# Films that contain titanium: calculated minimum direct gap and electron affinity

For each of 13 films that contain titanium, we calculated the minimum direct gap and electron affinity with LDA, using CP2K 2026.2. All calculations start from structures previously relaxed with PBE.

```json
[
  {"crystal": "ZrTiPb2O6(010)", "crystal structure": "Amm2", "film": "8.0 Å", "minimum direct gap (eV)": 2.5, "electron affinity (eV)": 3.0},
  {"crystal": "La2MgTiO6(010)", "crystal structure": "P2_1/c", "film": "11.3 Å", "minimum direct gap (eV)": 2.9, "electron affinity (eV)": 3.1},
  {"crystal": "TiSnPb2O6(010)", "crystal structure": "Amm2", "film": "16.0 Å", "minimum direct gap (eV)": 2.0, "electron affinity (eV)": 3.7},
  {"crystal": "TiZnO3(0001)", "crystal structure": "R-3", "film": "18.8 Å", "minimum direct gap (eV)": 3.0, "electron affinity (eV)": 3.8},
  {"crystal": "ZrTiO4(100)", "crystal structure": "I-4m2", "film": "3.9 Å", "minimum direct gap (eV)": 3.8, "electron affinity (eV)": 4.2},
  {"crystal": "MgTi2O5(001)", "crystal structure": "Cmcm", "film": "15.2 Å", "minimum direct gap (eV)": 2.5, "electron affinity (eV)": 4.4},
  {"crystal": "TiSiC2(10-10)", "crystal structure": "P6_3mc", "film": "11.2 Å", "minimum direct gap (eV)": 0.5, "electron affinity (eV)": 4.6},
  {"crystal": "TiO2(001)", "crystal structure": "I4_1/amd", "film": "9.7 Å", "minimum direct gap (eV)": 1.7, "electron affinity (eV)": 5.2},
  {"crystal": "TiSnS4(110)", "crystal structure": "Imma", "film": "10.2 Å", "minimum direct gap (eV)": 0.7, "electron affinity (eV)": 5.6},
  {"crystal": "Ti3S2O4(001)", "crystal structure": "–", "film": "9 Å, S at the surface", "minimum direct gap (eV)": 0.6, "electron affinity (eV)": 5.7},
  {"crystal": "MgTiO3(001)", "crystal structure": "C2/m", "film": "11.8 Å", "minimum direct gap (eV)": 2.3, "electron affinity (eV)": 6.1},
  {"crystal": "TiGeO4(100)", "crystal structure": "Cmmm", "film": "13.0 Å", "minimum direct gap (eV)": 1.4, "electron affinity (eV)": 6.5},
  {"crystal": "TiSiO4(010)", "crystal structure": "Cmmm", "film": "9.5 Å", "minimum direct gap (eV)": 0.4, "electron affinity (eV)": 7.4}
]
```

ZrTiPb2O6(010) and TiSiO4(010) mark the lower and upper limits of the electron affinity, with 3.0 eV and 7.4 eV respectively. On the whole, the larger the minimum direct gap, the smaller the electron affinity.

The trend has exceptions. MgTiO3(001) has a larger minimum direct gap than TiSiC2(10-10) (2.3 eV against 0.5 eV), yet its electron affinity, 6.1 eV, is larger than that of TiSiC2(10-10), 4.6 eV. Likewise, ZrTiO4(100) has a larger minimum direct gap than ZrTiPb2O6(010) (3.8 eV and 2.5 eV), and yet the electron affinity is larger for ZrTiO4(100), with 4.2 eV as opposed to 3.0 eV for ZrTiPb2O6(010).